## Table of band gap and effective electron mass for crystals of four elements

Calculations with PW91 in SIESTA 5.4.2 gave the band gap and effective electron mass of 7 crystals of four elements. These values are collected in the table. The crystal structures were relaxed beforehand with PBEsol. Unlike the other columns, the mean atomic mass is fixed by the formula. It was not calculated.

| crystal | structure | band gap (eV) | mean atomic mass (u) | electron mass (mₑ) |
|---|---|---|---|---|
| BaSrHf2O6 | Amm2 | 3.65 | 67.8 | 0.46 |
| Sr2ZrHfO6 | I4/m | 3.88 | 54.1 | 0.65 |
| Mg2Zn3Se2S3 | R3m | 2.15 | 49.9 | 0.18 |
| K4ZnAsP | R3m | 0.98 | 46.8 | 0.25 |
| Mg2ZrTiO6 | P4/mmm | 0.70 | 28.4 | 0.28 |
| MgZnSiO4 | Imma | 2.90 | 26.0 | 0.34 |
| GaB2PN2 | Cm | 0.95 | 25.1 | 0.72 |

In most pairs of crystals, the one with the larger band gap also has the higher mean atomic mass. Check MgZnSiO4 and K4ZnAsP for yourself. MgZnSiO4 has the larger band gap (2.90 eV, against 0.98 eV for K4ZnAsP), yet its mean atomic mass (26.0 u) is lower than that of K4ZnAsP (46.8 u). 4 crystals in the table contain oxygen. Their mean band gap is 2.78 eV. The others average 1.36 eV. The band gap is largest for Sr2ZrHfO6 and smallest for Mg2ZrTiO6. The values are 3.88 eV and 0.70 eV.